We start from 9 films that contain strontium. For each of them the table gives the ionisation energy, minimum direct gap and electron affinity, calculated at the r2SCAN level with VASP. Each crystal structure was first relaxed with PBEsol, and the calculations started from these geometries.

```
crystal,crystal structure,film,ionisation energy (eV),minimum direct gap (eV),electron affinity (eV)
SrCuSb(11-20),P6_3/mmc,8.9 Å,3.7,1.07,2.691
BaSrCl4(101),P4/mmm,16.3 Å,7.4,5.73,1.712
Sr2ZnWO6(010),P2_1/c,5.6 Å,5.4,3.49,1.937
SrZnAsF(100),–,"8 Å, As at the surface",3.8,1.47,2.302
Cs5Sr2Sb3(100),I4/mmm,11.7 Å,2.0,0.54,1.613
SrCd2SbP(11-20),–,"9 Å, P at the surface",3.8,0.92,2.846
SrZn2Sb2(11-20),P-3m1,6.7 Å,3.9,0.97,3.212
SrZrO3(100),Pnma,8.7 Å,6.1,4.11,2.019
SrS(001),rock salt,17.9 Å,4.8,2.82,1.936
```

In most cases, the crystal with the higher ionisation energy also has the larger minimum direct gap. The tendency does not hold for SrCd2SbP(11-20) and SrCuSb(11-20). The ionisation energy of SrCd2SbP(11-20) is higher, 3.8 eV against 3.7 eV, but its minimum direct gap, 0.92 eV, is smaller than that of SrCuSb(11-20), 1.07 eV.